## Calculated formation energy, mean nearest-neighbour distance, lattice parameter b and lattice parameter c of crystals of space group Fmmm that contain lead

The formation energy, mean nearest-neighbour distance, lattice parameter b and lattice parameter c of 6 crystals of space group Fmmm that contain lead were obtained from r2SCAN calculations performed with VASP 6.6.1 and are collected in the table.

```
crystal       formation energy (eV/atom)  mean nearest-neighbour distance (Å)   b (Å)    c (Å)
In3Ru2Pb                            0.01                               2.7654   9.168   9.1792
InRu2Pb3                            0.31                               2.8306   9.279   9.4773
AgSnPb                              0.08                               3.0109   9.941  10.4462
MgSnPb                              0.01                               3.0918  10.003  10.4621
CdSnPb                              0.11                               3.1145  10.346  10.8740
Cs2Pb2Br3Cl3                       -1.67                               3.1186  11.615  11.8921
```

Of all entries, Cs2Pb2Br3Cl3 has the largest mean nearest-neighbour distance and In3Ru2Pb the smallest, with 3.1186 Å and 2.7654 Å respectively. Without exception, the sequence of the crystals by the lattice parameter c matches their sequence by the mean nearest-neighbour distance.